# Formation energy and degree of spin polarisation near the Fermi level of crystals that contain lutetium

Table below has 8 crystals that contain lutetium. Columns: formation energy and degree of spin polarisation near the Fermi level. All values calculated with PBEsol in GPAW 26.7.0.

\begin{tabular}{lrrr}
\hline
crystal & structure & formation energy (eV/atom) & degree of spin polarisation (\%) \\
\hline
LuCo3Ag2 & P6/mmm & 0.121 & 53.09 \\
LuNi5 & P6/mmm & -0.320 & 18.72 \\
LuVO3 & Imma & -2.863 & 99.38 \\
LuVHg & I4mm & 0.026 & 28.39 \\
CeLuMgGe2 & Cmmm & -0.693 & 62.26 \\
LuFe2B2C & I4/mmm & -0.397 & 59.81 \\
Lu2TiAlO6 & I4/m & -3.128 & 90.88 \\
Lu3Mn3Ga2Si & P-6 & -0.348 & 42.14 \\
\hline
\end{tabular}

Trend: higher degree of spin polarisation near the Fermi level, lower formation energy. It holds for most rows, not all. LuCo3Ag2 and LuNi5 go against this. Degree of spin polarisation near the Fermi level: 53.09 % for LuCo3Ag2, 18.72 % for LuNi5. Formation energy: 0.121 eV/atom for LuCo3Ag2, -0.320 eV/atom for LuNi5. So LuCo3Ag2 has the higher degree of spin polarisation near the Fermi level but the higher formation energy. For degree of spin polarisation near the Fermi level, LuVO3 is at the top with 99.38 % and LuNi5 at the bottom with 18.72 %.